Crystals that contain aluminium and their calculated band gaps

For 18 crystals that contain aluminium, the band gaps were obtained from DSH calculations carried out in VASP, and the results are compiled below. The crystal structures were not relaxed in these calculations but taken from a prior relaxation with HSE06. Mean atomic masses were obtained from the formulae rather than from the calculations.

```
crystal             structure  mean atomic mass (u)  band gap (eV)
InAlSb2                  P3m1                    96          0.993
LaAlAu2O4                C2/m                    78          2.649
AlSb              zinc blende                    74          1.863
ZnAlSbSe                  R3m                    73          1.209
AlInAs2                  P3m1                    73          1.433
Al4GaSb2As3             I-4m2                    65          1.475
AlGaTeS2                 Pmm2                    58          3.691
AlGaTeS2                 Imm2                    58          3.404
AlInP2                   P3m1                    51          2.314
Al2TeS2                I4_1md                    49          3.989
Al4GaAs3P2              I-4m2                    46          2.348
LaAlCu2O4                C2/m                    45          3.226
La2ScAlO6                 R-3                    45          7.146
LaAlO3       cubic perovskite                    43          5.738
LaAlO3                   R-3c                    43          6.457
InAlN2                   P3m1                    42          2.413
LaYAl2O6               P4/mmm                    38          5.524
YAlO3        cubic perovskite                    33          5.400
```

The band gaps range from 0.993 eV for InAlSb2 to 7.146 eV for La2ScAlO6. In most cases, the band gap is smaller where the mean atomic mass is higher. This tendency is not followed by Al2TeS2 and InAlN2. Although the mean atomic mass of Al2TeS2 is higher (49 u against 42 u), its band gap of 3.989 eV is larger than the 2.413 eV of InAlN2. A mean band gap of 5.163 eV is found for the 7 crystals that contain oxygen, and of 2.285 eV for the others.